Worked example: volume per atom and formation energy of crystals that contain caesium

The table holds calculated volume per atom and formation energy for 11 crystals that contain caesium. The method was r2SCAN+D3(BJ)-ATM, and the program was the unnamed code. The mean atomic mass does not come from the calculations. It is found from the formula alone.

| crystal | structure | volume per atom (Å³) | formation energy (eV/atom) | mean atomic mass (u) |
|---|---|---|---|---|
| Cs4GeSnI12 | R-3m | 43.437 | -1.246 | 124.77 |
| Cs4GeSnI11Cl | Cm | 42.879 | -1.284 | 119.69 |
| Cs4GeSnI7Cl5 | P1 | 38.999 | -1.447 | 99.36 |
| CsNaPdI2Br4 | I-4m2 | 33.886 | -1.151 | 92.86 |
| Cs2PtBr6 | Fm-3m | 33.806 | -1.421 | 104.48 |
| Cs4GeSnICl11 | Cm | 31.828 | -1.736 | 68.88 |
| Cs4GeSnCl12 | R-3m | 30.370 | -1.792 | 63.80 |
| CsCd4P3 | R-3m | 25.888 | -0.290 | 84.43 |
| Cs2SnF6 | Fm-3m | 20.965 | -3.021 | 55.39 |
| Cs2SiF6 | Fm-3m | 19.153 | -3.453 | 45.32 |
| CsKNb2O6 | R3m | 13.978 | -2.673 | 45.38 |

Of all the crystals, CsCd4P3 has the highest formation energy. It is -0.290 eV/atom. At the other end stands Cs2SiF6, with -3.453 eV/atom. Crystals with a higher formation energy mostly have a higher mean atomic mass as well. Not every pair follows the trend. Take CsCd4P3 and Cs4GeSnI11Cl, with a formation energy of -0.290 eV/atom and -1.284 eV/atom. The mean atomic mass values are 84.43 u and 119.69 u. So the mean atomic mass of CsCd4P3 is lower, against the trend.